For 9 crystals of three elements, the volume per atom, elastic constant C13, elastic constant C44 and elastic constant C12 were calculated with SevenNet-0 using SevenNet, and the results are collected in the following table.

| crystal | volume per atom (Å³) | C13 (GPa) | C44 (GPa) | C12 (GPa) |
|---|---|---|---|---|
| Fe8ReW3 (P3m1) | 12.0 | 178.0 | 55 | 208 |
| YAlN2 (P4/mmm) | 12.2 | 144.0 | 104 | 114 |
| Hf2SN2 (P-3m1) | 14.3 | 106.1 | 45 | 144 |
| BaPbS2 (R-3m) | 30.3 | 36.1 | 29 | 33 |
| Fe2Co5Ni3 (P3m1) | 10.5 | 94.2 | 38 | 119 |
| AlGa2N3 (P3m1) | 11.4 | 94.4 | 79 | 127 |
| InNiAg (P3m1) | 16.5 | 76.5 | 7 | 98 |
| WMoN2 (P-3m1) | 10.3 | 216.9 | 102 | 364 |
| Ca2ClF3 (R3m) | 17.3 | 32.7 | 22 | 35 |

As a rule, though not without exceptions, the crystals whose volume per atom is larger are those whose elastic constant C12 is lower. A case that does not fit is that of Fe8ReW3 and Fe2Co5Ni3. The volume per atom is 12.0 Å³ for Fe8ReW3 and 10.5 Å³ for Fe2Co5Ni3, and the elastic constant C12 is 208 GPa and 119 GPa, so the crystal with the larger volume per atom here has the higher elastic constant C12. Of all the entries, WMoN2 shows the smallest volume per atom and BaPbS2 the largest, with values of 10.3 Å³ and 30.3 Å³ respectively.